The elastic constant C33 and maximum zone-centre phonon frequency without LO shift of 10 crystals of space group P4mm appear in the table that follows. They come from calculations with PET-OMAD-S, carried out in UPET. We should add that the mean atomic mass comes from the formula of each crystal rather than from the calculations.

```
crystal,C33 (GPa),mean atomic mass (u),"max. phonon at Γ, no LO shift (cm⁻¹)"
AlAg2Pt2As,196.4,118,335.0
TiTaV2Ge2,328.0,79,319.4
Zr2Ge2SeS,195.6,73,263.7
TiAlAg2,142.5,73,305.5
Ti2CuRu,226.8,65,297.6
CaSc2Ge2,45.1,55,312.8
WSeO6,66.0,45,984.7
CrReO6,78.1,42,929.2
Mg2ZnCuS4,153.6,38,315.8
NaTi2PC,45.0,32,583.3
```

No crystal in the table exceeds the elastic constant C33 of TiTaV2Ge2, which is 328.0 GPa, and none falls below that of NaTi2PC, which is 45.0 GPa. Crystals with a higher elastic constant C33 tend, on the whole, to have a higher mean atomic mass as well. Compare Mg2ZnCuS4 with CaSc2Ge2: Mg2ZnCuS4 has the higher elastic constant C33, 153.6 GPa as against 45.1 GPa, and yet its mean atomic mass (38 u) is lower than that of CaSc2Ge2 (55 u). The elastic constant C33 hardly distinguishes AlAg2Pt2As (196.4 GPa) from Zr2Ge2SeS (195.6 GPa), yet their mean atomic masses differ markedly, at 118 u and 73 u. Whether all of these crystals can actually be made is not something these calculations reveal, and some have so far existed only on paper.